### Crystals of space group R3m: band gap and effective electron mass

This table covers 9 crystals of space group R3m. Its columns give the band gap and effective electron mass. The numbers come from revTPSS calculations run in VASP 6.6.1. The crystal structures were relaxed before these calculations. This was done with another method, r2SCAN. One column is different from the others. The mean atomic mass comes from the formula, not from the calculations.

```json
[
  {"crystal": "Zn3CdSe3S", "mean atomic mass (u)": 72.2, "band gap (eV)": 1.33, "electron mass (mₑ)": 0.1},
  {"crystal": "Cd5Te4Se", "mean atomic mass (u)": 115.1, "band gap (eV)": 0.59, "electron mass (mₑ)": 0.1},
  {"crystal": "Zn5Te4Se", "mean atomic mass (u)": 91.6, "band gap (eV)": 0.89, "electron mass (mₑ)": 0.1},
  {"crystal": "Al7Sb2As2P3", "mean atomic mass (u)": 48.2, "band gap (eV)": 0.34, "electron mass (mₑ)": 0.3},
  {"crystal": "MgScGaO4", "mean atomic mass (u)": 29.0, "band gap (eV)": 3.31, "electron mass (mₑ)": 0.4},
  {"crystal": "Ca3AsPO8", "mean atomic mass (u)": 27.2, "band gap (eV)": 4.76, "electron mass (mₑ)": 0.5},
  {"crystal": "BaScNbSnO6", "mean atomic mass (u)": 49.0, "band gap (eV)": 2.09, "electron mass (mₑ)": 0.9},
  {"crystal": "Sc2Ga2InN5", "mean atomic mass (u)": 41.4, "band gap (eV)": 0.87, "electron mass (mₑ)": 0.3},
  {"crystal": "ScZnInO4", "mean atomic mass (u)": 41.3, "band gap (eV)": 1.82, "electron mass (mₑ)": 0.2}
]
```

A pattern appears when we sort by effective electron mass. As the effective electron mass becomes larger, the mean atomic mass mostly becomes lower. Some crystals may break the pattern. The trend has exceptions, and BaScNbSnO6 and ScZnInO4 are one example. BaScNbSnO6 has a larger effective electron mass than ScZnInO4 (0.9 mₑ versus 0.2 mₑ). Still, the mean atomic mass of BaScNbSnO6 is higher (49.0 u versus 41.3 u). Take the 3 crystals that contain selenium. Their effective electron mass averages 0.1 mₑ. The other crystals average 0.4 mₑ.